The table lists the maximum atomic spin moment and gap between filled and empty levels of 8 point defects in crystals that contain yttrium, which we calculate with r2SCAN in the unnamed code. The crystal structures stem from an earlier PBE relaxation.

| crystal | crystal structure | defect | max. spin moment of an atom (μB) | gap between filled and empty levels (eV) |
|---|---|---|---|---|
| Y2Sc3InN6 | Pm | Y vacancy (site 1 of 2), cell of 35 atoms | 0.146 | 0.00 |
| Y2O3 | C2/m | Y vacancy (site 2 of 3), cell of 29 atoms | 0.732 | 0.00 |
| LaYAl2O6 | Imm2 | Cd-doped, cell of 40 atoms | 0.120 | 0.00 |
| YNiO3 | Pnma | Y vacancy, cell of 39 atoms | 0.794 | 0.00 |
| YTaO4 | P2/c | F-doped, cell of 24 atoms | 0.284 | 0.40 |
| Y2AlGa2InN6 | P1 | N vacancy (site 6 of 6), cell of 35 atoms | 0.090 | 0.44 |
| Y2Al2GaInN6 | P1 | N vacancy (site 1 of 6), cell of 35 atoms | 0.065 | 0.53 |
| Y2P3H6F3 | P321 | H vacancy, cell of 41 atoms | 0.084 | 1.32 |

The 4 crystals that contain oxygen have a mean gap between filled and empty levels of 0.10 eV, the others one of 0.57 eV. Crystals with a larger gap between filled and empty levels mostly have a smaller maximum atomic spin moment. One exception involves F-doped YTaO4 and Cd-doped LaYAl2O6. The gap between filled and empty levels of F-doped YTaO4 is larger (0.40 eV against 0.00 eV), but its maximum atomic spin moment is larger (0.284 μB against 0.120 μB).